### Maximum gap near the Fermi level and maximum atomic spin moment across point defects in crystals that contain silicon

For 7 point defects in crystals that contain silicon, the maximum gap near the Fermi level and maximum atomic spin moment given here were computed with AM05, using Quantum ESPRESSO 7.5. Structural relaxation was done separately, with r2SCAN, prior to the calculations reported here.

| crystal | crystal structure | defect | max. gap near the Fermi level (eV) | max. spin moment of an atom (μB) |
|---|---|---|---|---|
| Zr3SiO8 | Cmmm | Nb-doped, cell of 24 atoms | 1.6 | 0.39 |
| Si2N2O | Cmc2_1 | Rh-doped, cell of 30 atoms | 2.5 | 0.39 |
| SiO2 | P3_221 | 16.7% Au | 2.5 | 0.21 |
| HfSiO4 | I4_1/amd | 25% Na | 4.7 | 0.38 |
| SiGeN2O | P2_1 | 25% As | 1.9 | 0.31 |
| SiGe5N8 | Pm | Ge vacancy (site 3 of 5), cell of 27 atoms | 1.8 | 0.62 |
| Si4Ge | I-4m2 | Si vacancy (site 2 of 5), cell of 49 atoms | 0.3 | 0.00 |

Whatever the maximum gap near the Fermi level, the maximum atomic spin moment varies without any evident dependence on it in this set.